**Crystals that contain lithium: calculated minimum direct gaps**

The table below lists the minimum direct gaps of 15 crystals that contain lithium, calculated with HSE06@PBE in GPAW. The crystal structures used here had been relaxed beforehand with r2SCAN. The mean atomic mass column needs no calculation, since it is fixed by the formula of each crystal.

| crystal | structure | mean atomic mass (u) | minimum direct gap (eV) |
|---|---|---|---|
| Cs2LiLuCl6 | Fm-3m | 66 | 6.814 |
| Cs2LiInCl6 | R-3m | 60 | 4.735 |
| LiGaSe2 | I-42d | 59 | 3.066 |
| LiLuO2 | I4_1/amd | 53 | 6.281 |
| LiInS2 | I4_1/amd | 46 | 2.450 |
| LiTaTeO6 | Imma | 46 | 4.823 |
| LiWAsO6 | Imma | 40 | 4.506 |
| Li2TaNbO6 | P4/m | 38 | 4.269 |
| Li2MgSnS4 | Pc | 36 | 3.607 |
| Na3LiNb4O12 | C2 | 32 | 5.883 |
| Li4CdP2 | R-3m | 29 | 2.098 |
| LiGaO2 | I4_1/amd | 27 | 5.389 |
| Li3Al2GaO6 | C2/m | 20 | 7.389 |
| LiNO3 | R3m | 14 | 4.608 |
| Li4HN | I4_1/a | 7 | 3.537 |

The minimum direct gap and the mean atomic mass appear to vary independently here. Li3Al2GaO6 has the largest minimum direct gap in the set, at 7.389 eV, while the smallest minimum direct gap belongs to Li4CdP2, at 2.098 eV. Calculations of this kind do not show whether all of these crystals can be made, and some of them exist only on paper.